A comparison of band gaps among crystals of three elements

The following table summarises calculated band gaps for 18 crystals of three elements, obtained with mBJ in VASP. All structures entering these calculations had previously been relaxed with PBE. Of the quantities in the table, the mean atomic mass is the one that follows from the formula rather than from a calculation.

```
crystal                   mean atomic mass (u)  band gap (eV)
Cu2PbO2 (I4_1/amd)                        73.3           0.81
Cs3As5O9 (P31m)                           54.0           4.40
Zr3TiO8 (Amm2)                            37.5           3.63
Sr2ZnP2 (Ibam)                            60.5           1.51
In2CdSe4 (spinel)                         94.0           1.29
MgTiO3 (I4/mcm)                           24.0           3.10
AlGaBi2 (P-4m2)                          128.7           0.00
KNbO3 (cubic perovskite)                  36.0           2.26
Al3GaSb4 (R3m)                            79.7           1.08
AlBiO3 (P6_3/mmc)                         56.8           2.68
SnPbF4 (P2_1)                             67.0           4.42
GaInO3 (I4/mcm)                           46.5           2.09
ZnCdO2 (R3m)                              52.4           1.69
ScBO3 (R-3c)                              20.8           5.44
Ga2In3N5 (R-3m)                           55.4           1.31
YNbO4 (P2_1)                              41.0           3.71
In4AsP3 (P-43m)                           78.4           1.11
Bi3PO7 (P-1)                              70.0           3.10
```

Among all entries, the largest band gap is found for ScBO3 and the smallest band gap for AlGaBi2, with values of 5.44 eV and 0.00 eV respectively. In these crystals, a larger band gap generally goes along with a lower mean atomic mass.

A counterexample is provided by SnPbF4, whose band gap of 4.42 eV is larger than the 2.26 eV of KNbO3, while its mean atomic mass of 67.0 u is higher than that of KNbO3, which is 36.0 u. The 4 crystals that contain gallium have a mean band gap of 1.12 eV, while the mean for the remaining crystals is 2.80 eV.